Crystals of space group I4/mmm: calculated formation energies

Calculations with LDA in Quantum ESPRESSO 7.5 provided the formation energies of 17 crystals of space group I4/mmm, which are listed in the table below. The column with the mean atomic mass is derived from the formula and not from any calculation.

```json
[
  {"crystal": "NaZn2In2", "formation energy (eV/atom)": -0.0008, "mean atomic mass (u)": 76.7},
  {"crystal": "InNi3", "formation energy (eV/atom)": -0.0847, "mean atomic mass (u)": 72.7},
  {"crystal": "NbAu2", "formation energy (eV/atom)": -0.1025, "mean atomic mass (u)": 162.3},
  {"crystal": "W4N3", "formation energy (eV/atom)": -0.2884, "mean atomic mass (u)": 111.1},
  {"crystal": "In4Pd3", "formation energy (eV/atom)": -0.4413, "mean atomic mass (u)": 111.2},
  {"crystal": "Ir3Ru2Si10", "formation energy (eV/atom)": -0.4481, "mean atomic mass (u)": 70.6},
  {"crystal": "Co3Ru2Si10", "formation energy (eV/atom)": -0.4897, "mean atomic mass (u)": 44.0},
  {"crystal": "HfTi2C3", "formation energy (eV/atom)": -0.9089, "mean atomic mass (u)": 51.7},
  {"crystal": "Hf2TaC3", "formation energy (eV/atom)": -0.9351, "mean atomic mass (u)": 95.7},
  {"crystal": "Hf2TiC3", "formation energy (eV/atom)": -0.9426, "mean atomic mass (u)": 73.5},
  {"crystal": "Cu4WO4", "formation energy (eV/atom)": -0.9453, "mean atomic mass (u)": 55.8},
  {"crystal": "Ga2SeO2", "formation energy (eV/atom)": -1.1603, "mean atomic mass (u)": 50.1},
  {"crystal": "Ti2Ta2PN3", "formation energy (eV/atom)": -1.2758, "mean atomic mass (u)": 66.3},
  {"crystal": "Sc2InN3", "formation energy (eV/atom)": -1.5217, "mean atomic mass (u)": 41.1},
  {"crystal": "Sc2GaN3", "formation energy (eV/atom)": -1.6152, "mean atomic mass (u)": 33.6},
  {"crystal": "Sc2AlN3", "formation energy (eV/atom)": -1.9765, "mean atomic mass (u)": 26.5},
  {"crystal": "Sr2LiLaTi4O12", "formation energy (eV/atom)": -3.4708, "mean atomic mass (u)": 35.2}
]
```

The formation energy and the mean atomic mass tend to rise together: where the formation energy is higher, the mean atomic mass is mostly higher too. The comparison of Co3Ru2Si10 with Ti2Ta2PN3 departs from the trend: the formation energy is -0.4897 eV/atom for Co3Ru2Si10 and -1.2758 eV/atom for Ti2Ta2PN3, but the mean atomic mass is 44.0 u and 66.3 u, so Co3Ru2Si10 has the lower value. A further exception is NaZn2In2 against In4Pd3: its formation energy is higher (-0.0008 eV/atom against -0.4413 eV/atom), yet its mean atomic mass is lower (76.7 u against 111.2 u). The mean formation energy is -1.8588 eV/atom among the 3 crystals that contain oxygen and -0.7880 eV/atom among the others.